Table of crystals that contain manganese with volume per atom and net spin moment per atom

Here we collect volume per atom and net spin moment per atom of 10 crystals that contain manganese, each value calculated with PBE using VASP.

```
crystal	structure	volume per atom (Å³)	net moment per atom (μB)
Mn2FeCo	P4/mmm	11.37	1.769
TiMn2Co4Sb	P4/nmm	13.03	1.373
MnNi2P	Heusler	11.54	1.003
VMnO3	R-3	10.35	0.800
MnCo2NiC2	C222	9.37	0.278
SrMn2Al9	P6/mmm	18.37	0.250
Mn2In8CuAg	P422	21.47	0.005
Mn2ZnTe3	P-3m1	23.96	0.003
V2MnC2	Pbam	8.83	0.000
MnFeNi	Fmm2	11.06	0.000
```

For this set, knowing the volume per atom tells us little about the net spin moment per atom. The 3 crystals that contain cobalt have a mean net spin moment per atom of 1.140 μB. The others average 0.294 μB. Mn2FeCo and MnNi2P have nearly the same volume per atom (11.37 Å³ and 11.54 Å³), but their net spin moment per atom differs clearly: 1.769 μB against 1.003 μB. PBE usually gives volumes slightly larger than measured, and so densities slightly too low.